Density of states near the Fermi level, change in volume per atom and distance to the site's neighbours for a set of point defects in crystals that contain molybdenum

All entries are calculated values: the density of states near the Fermi level, change in volume per atom and distance to the site's neighbours of 12 point defects in crystals that contain molybdenum, computed with rSCAN using VASP 6.6.1.

```
crystal	crystal structure	defect	DOS within 0.4 eV of the Fermi level (states/eV per atom)	change in volume (%)	mean distance to neighbours (Å)
NbMoSi2Ge2	Pm	25% In	0.5	4.056	2.895
MoAs2	C2/m	25% Ta	0.4	1.822	2.827
WMo	Cmmm	25% Nb	0.5	1.668	2.746
Pt2WMo	Pmm2	25% Au	0.6	1.616	2.801
MoN	P6_3/mmc	25% O	0.5	1.447	2.286
TiMoN2	P-6m2	25% Nb	0.2	1.422	2.197
RuMo7N8	P-3m1	14.3% Nb	0.5	1.227	2.279
WMo2	CdI2 type	25% Nb, +1.2% biaxial strain in the (0001) plane	0.5	0.827	2.762
W3Mo2Si6Ge4	I4mm	25% As	0.2	0.691	2.740
Mo4SiGe7	Pm	14.3% Al	0.3	0.032	2.612
TaMoC2	P-6m2	25% Nb	0.5	0.026	2.272
Zr3MoN4	P-6m2	Hf-doped, cell of 32 atoms	0.5	-0.281	2.235
```

The largest change in volume per atom in the table belongs to NbMoSi2Ge2 with 25% In (4.056 %), the smallest change in volume per atom to Hf-doped Zr3MoN4 (−0.281 %). Change in volume per atom and distance to the site's neighbours are positively correlated in this set: crystals whose change in volume per atom is larger mostly have a larger distance to the site's neighbours. One exception concerns TiMoN2 with 25% Nb and Mo4SiGe7 with 14.3% Al. The change in volume per atom is larger for TiMoN2 with 25% Nb (1.422 %) than for Mo4SiGe7 with 14.3% Al (0.032 %), whereas the distance to the site's neighbours is smaller for TiMoN2 with 25% Nb (2.197 Å) than for Mo4SiGe7 with 14.3% Al (2.612 Å). Likewise, MoN with 25% O combines a larger change in volume per atom than WMo2 with 25% Nb (1.447 % versus 0.827 %) with a smaller distance to the site's neighbours (2.286 Å versus 2.762 Å).